The table below lists the density of states near the Fermi level, outward shift of the neighbours and defect formation energy of 12 point defects in crystals that contain zirconium, all calculated with r2SCAN in the unnamed plane-wave code.

```
crystal    crystal structure                                              defect  DOS within 0.4 eV of the Fermi level (states/eV per atom)  mean outward shift of neighbours (Å)  defect formation energy (eV)
ZrNiRuSi2              I-4m2                        Ni vacancy, cell of 24 atoms                                                       0.51                                -0.205                          2.33
ZrAs                P6_3/mmc                        Zr vacancy, cell of 31 atoms                                                       0.39                                -0.055                          0.30
ScZrHg6                P-6m2   Sc-on-Hg antisite (site 1 of 2), cell of 24 atoms                                                       0.57                                -0.019                         -0.47
YZrHf2                  Pmm2                 Hf-on-Zr antisite, cell of 32 atoms                                                       0.88                                -0.010                          0.04
ZrNi3               P6_3/mmc                        Ni vacancy, cell of 23 atoms                                                       0.38                                -0.006                          1.62
ZrBe5                 P6/mmm          Be vacancy (8-fold site), cell of 53 atoms                                                       0.27                                 0.030                          2.39
Zr2Ta5C7                C2/m   Zr-on-Ta antisite (site 3 of 3), cell of 28 atoms                                                       0.28                                 0.048                         -0.63
ZrHfTi2N4               C2/m                        Zr vacancy, cell of 31 atoms                                                       0.31                                 0.051                          2.01
ZrHf2CN2                P3m1  Hf vacancy (next to 3 C and 3 N), cell of 23 atoms                                                       0.15                                 0.108                          4.47
Zr2CN                 P4/mmm  Zr vacancy (next to 2 C and 4 N), cell of 31 atoms                                                       0.19                                 0.124                          4.92
Zr5Sn2C3                R-3m          Zr vacancy (site 2 of 3), cell of 29 atoms                                                       0.32                                 0.153                          4.54
Zr2SiC                Pmc2_1                  C-on-Si antisite, cell of 32 atoms                                                       0.30                                 0.269                          0.62
```

Of all the entries, the C-on-Si antisite in Zr2SiC has the largest outward shift of the neighbours, at 0.269 Å, and the Ni vacancy in ZrNiRuSi2 has the smallest, at -0.205 Å. Crystals with a larger outward shift of the neighbours tend to have a lower density of states near the Fermi level, though this is a tendency and not a strict rule. Take the Zr vacancy in Zr5Sn2C3 (outward shift of the neighbours 0.153 Å, density of states near the Fermi level 0.32 states/eV per atom) and the Be vacancy in ZrBe5 (outward shift of the neighbours 0.030 Å, density of states near the Fermi level 0.27 states/eV per atom). The first has the larger outward shift of the neighbours, but its density of states near the Fermi level is higher, which goes against the trend. The C-on-Si antisite in Zr2SiC and the Hf vacancy in ZrHf2CN2 likewise do not follow the tendency. Although the C-on-Si antisite in Zr2SiC has the larger outward shift of the neighbours of the two (0.269 Å versus 0.108 Å), the C-on-Si antisite in Zr2SiC has a higher density of states near the Fermi level, with 0.30 states/eV per atom versus 0.15 states/eV per atom for the Hf vacancy in ZrHf2CN2. We treat the defects as neutral, and the defect energies are given for exchange of atoms with the pure elements.